# Table of effective electron mass, elastic constant C11 and elastic constant C33 for crystals that contain chlorine

All values in the following table come from PBEsol calculations in VASP and give the effective electron mass, elastic constant C11 and elastic constant C33 of 13 crystals that contain chlorine.

<table>
<tr><th>crystal</th><th>structure</th><th>electron mass (mₑ)</th><th>C11 (GPa)</th><th>C33 (GPa)</th></tr>
<tr><td>RbNiCl3</td><td>P6_3/mmc</td><td>2.719</td><td>35</td><td>56.56</td></tr>
<tr><td>CaClF</td><td>P4/nmm</td><td>0.627</td><td>108</td><td>71.48</td></tr>
<tr><td>SrHCl</td><td>P6_3/mmc</td><td>0.609</td><td>82</td><td>48.51</td></tr>
<tr><td>Ba2SrCl6</td><td>P-62m</td><td>0.573</td><td>65</td><td>57.74</td></tr>
<tr><td>LiCl</td><td>wurtzite</td><td>0.512</td><td>37</td><td>35.18</td></tr>
<tr><td>BeCl2</td><td>P3_121</td><td>0.429</td><td>31</td><td>67.27</td></tr>
<tr><td>Cs2SnBr4Cl2</td><td>I4/mmm</td><td>0.404</td><td>21</td><td>16.92</td></tr>
<tr><td>CsRbICl</td><td>P4mm</td><td>0.378</td><td>20</td><td>13.08</td></tr>
<tr><td>NaAgCl2</td><td>R3m</td><td>0.369</td><td>35</td><td>30.67</td></tr>
<tr><td>Ag4Cl3F</td><td>P4/mmm</td><td>0.284</td><td>66</td><td>85.49</td></tr>
<tr><td>RbAg3IBrCl2</td><td>P4/mmm</td><td>0.227</td><td>80</td><td>38.73</td></tr>
<tr><td>AuCl</td><td>I4_1/amd</td><td>0.167</td><td>24</td><td>39.39</td></tr>
<tr><td>CuAgBrCl</td><td>P3m1</td><td>0.140</td><td>48</td><td>73.73</td></tr>
</table>

Looking at the effective electron mass, the values span from 0.140 mₑ for CuAgBrCl to 2.719 mₑ for RbNiCl3. No clear trend links the elastic constant C11 to the effective electron mass in the data shown here. The 3 crystals that contain rubidium have a mean effective electron mass of 1.108 mₑ, while the others average 0.411 mₑ.